The numbers below are calculated, not measured. They give mean nearest-neighbour distance and density for 19 crystals of three elements, from PBEsol runs in VASP. The mean atomic mass follows from the formula alone. The calculations don't give it.

| crystal | structure | mean nearest-neighbour distance (Å) | density (g/cm³) | mean atomic mass (u) |
|---|---|---|---|---|
| SiCO4 | P6_3mc | 1.41 | 2.15 | 17.3 |
| ScBN2 | R3m | 1.70 | 3.54 | 20.9 |
| NbW2C3 | P3m1 | 2.00 | 10.70 | 82.8 |
| NbSO | Pmn2_1 | 2.08 | 5.07 | 47.0 |
| NaAuO2 | C2/m | 2.11 | 7.79 | 63.0 |
| Zr3GeO8 | R-3m | 2.12 | 6.29 | 39.5 |
| Sc3GaN4 | C2/c | 2.18 | 5.01 | 32.6 |
| ZrNbC2 | P4/mmm | 2.27 | 7.32 | 52.0 |
| Ag6Br3N | Fm-3m | 2.43 | 7.04 | 90.1 |
| ScCu3Se3 | R-3 | 2.43 | 6.29 | 67.5 |
| Ba2TeS5 | Cmm2 | 2.51 | 4.73 | 70.3 |
| Nb2Se8I | I422 | 2.52 | 5.53 | 85.9 |
| LiBeSb | P6_3mc | 2.54 | 4.60 | 45.9 |
| TaAlCu2 | P4mm | 2.55 | 10.13 | 83.8 |
| TaNbAs2 | Pc | 2.60 | 10.27 | 105.9 |
| CoPtMo2 | I4/mmm | 2.64 | 13.47 | 111.5 |
| GaInBi2 | R3m | 2.78 | 7.19 | 150.6 |
| NdAu2Sn2 | I4/mmm | 2.88 | 10.82 | 155.1 |
| LaScGe | I4/mmm | 2.98 | 5.73 | 85.5 |

If you sort by mean atomic mass, the density mostly rises along with it. A higher mean atomic mass tends to mean a higher density. Compare Nb2Se8I with NaAuO2. Nb2Se8I has a higher mean atomic mass (85.9 u against 63.0 u). Its density, though, is lower: 5.53 g/cm³ against 7.79 g/cm³. Why is Nb2Se8I less dense than NaAuO2 with heavier atoms? Its atoms take up more room, 25.8 Å³ against 13.4 Å³.